The table lists the distance to the site's neighbours and change in volume per atom of 12 cadmium-doped crystals. All values were calculated with PET-OMAD-S in UPET 0.3.1.

| crystal | crystal structure | defect | mean distance to neighbours (Å) | change in volume (%) |
|---|---|---|---|---|
| CsBi2 | cubic Laves | Cd-doped, cell of 24 atoms | 3.3295 | −1.15 |
| TiNbAlC | P-6m2 | Cd-doped, cell of 32 atoms | 2.9872 | 0.97 |
| Ta6ZnNi | Pm-3 | Cd-doped, cell of 32 atoms | 2.9007 | 0.92 |
| TlBiSeS | R3m | Cd-doped, cell of 28 atoms | 2.8924 | −2.22 |
| La2Zn2SbAsO2 | P4mm | Cd-doped, cell of 32 atoms | 2.8715 | 0.95 |
| Al2In2Sb3As | R3m | Cd-doped, cell of 32 atoms | 2.7335 | −0.36 |
| GaInAs2 | R3m | Cd-doped, cell of 28 atoms | 2.6298 | 1.08 |
| GaAs | zinc blende | Cd-doped, cell of 32 atoms | 2.5771 | 1.31 |
| Ga3AlAs4 | Cm | Cd-doped, cell of 32 atoms | 2.5736 | 1.22 |
| Ag2F | CdI2 type | Cd-doped, cell of 27 atoms | 2.3114 | 0.92 |
| Cu2S3O12 | R-3 | Cd-doped, cell of 34 atoms | 2.2592 | 3.39 |
| ZnGeO3 | R3c | Cd-doped, cell of 40 atoms | 2.1098 | 1.32 |

The distance to the site's neighbours ranges from 2.1098 Å for Cd-doped ZnGeO3 to 3.3295 Å for Cd-doped CsBi2. Crystals with a larger change in volume per atom mostly have a smaller distance to the site's neighbours. This is a tendency, not a strict rule.

One exception is Cd-doped TiNbAlC compared with Cd-doped Al2In2Sb3As: Cd-doped TiNbAlC has the larger change in volume per atom of the two (0.97 % against −0.36 %), yet its distance to the site's neighbours is larger (2.9872 Å against 2.7335 Å). Cd-doped GaInAs2 and Cd-doped Ag2F also go against the tendency. Cd-doped GaInAs2 has the larger change in volume per atom (1.08 % against 0.92 %). Yet its distance to the site's neighbours is larger than that of Cd-doped Ag2F: 2.6298 Å against 2.3114 Å. Of these crystals, 3 contain oxygen. Their mean distance to the site's neighbours is 2.4135 Å. For the others, it is 2.7706 Å.